Calculation of volume per atom and elastic constant C33 for crystals that contain rhodium

The table lists the volume per atom and elastic constant C33 of 9 crystals that contain rhodium, as calculated at the PET-OMat-S level with UPET.

```
crystal     structure  volume per atom (Å³)  C33 (GPa)
Al4NiRhRu2       R-3m                13.124     343.01
Fe4Rh            R-3m                11.678     338.92
Al4Co2RhRu     I4/mmm                12.594     327.49
CoRh          WC type                12.714     312.95
Rh6SiGe        P4/mmm                13.902     287.33
Rh4SnAs          R-3m                17.211     210.23
TiAl5Rh        P4/mmm                16.278     206.89
Al4CuRh        P4/mmm                16.731     203.71
AuRhPb4          I422                24.684      91.08
```

Crystals with a higher elastic constant C33 tend to have a smaller volume per atom. Not every pair fits. For Al4NiRhRu2 the elastic constant C33 is 343.01 GPa and the volume per atom is 13.124 Å³. For Al4Co2RhRu they are 327.49 GPa and 12.594 Å³. The volume per atom of Al4NiRhRu2 is larger, although its elastic constant C33 is higher. The largest volume per atom in the table is found for AuRhPb4 (24.684 Å³), and the smallest for Fe4Rh (11.678 Å³).